The following table gives the Young's modulus, maximum zone-centre phonon frequency without LO shift and Poisson's ratio of 7 crystals that contain germanium, as calculated in SIESTA with LDA.

```
crystal          structure  Young's modulus (GPa)  max. phonon at Γ, no LO shift (cm⁻¹)  Poisson's ratio
GeSeS               P2_1/m                     65                                   351           0.2761
MgGeN2                P3m1                    182                                   821           0.2808
HfGeO4                Cmmm                    294                                   820           0.2941
SrGeS3    cubic perovskite                     84                                   303           0.3017
HfPtGe        half-Heusler                    186                                   196           0.3321
Ni2RuGe6             P-3m1                     82                                   232           0.3991
CoPtGe2               P2_1                     87                                   280           0.4042
```

The maximum zone-centre phonon frequency without LO shift and the Poisson's ratio mostly move in opposite directions. A crystal with a higher maximum zone-centre phonon frequency without LO shift usually has a lower Poisson's ratio. One exception: CoPtGe2 has a higher maximum zone-centre phonon frequency without LO shift than HfPtGe (280 cm⁻¹ against 196 cm⁻¹), while the Poisson's ratio of CoPtGe2 is higher (0.4042 against 0.3321). The maximum zone-centre phonon frequency without LO shift ranges from 196 cm⁻¹ for HfPtGe to 821 cm⁻¹ for MgGeN2.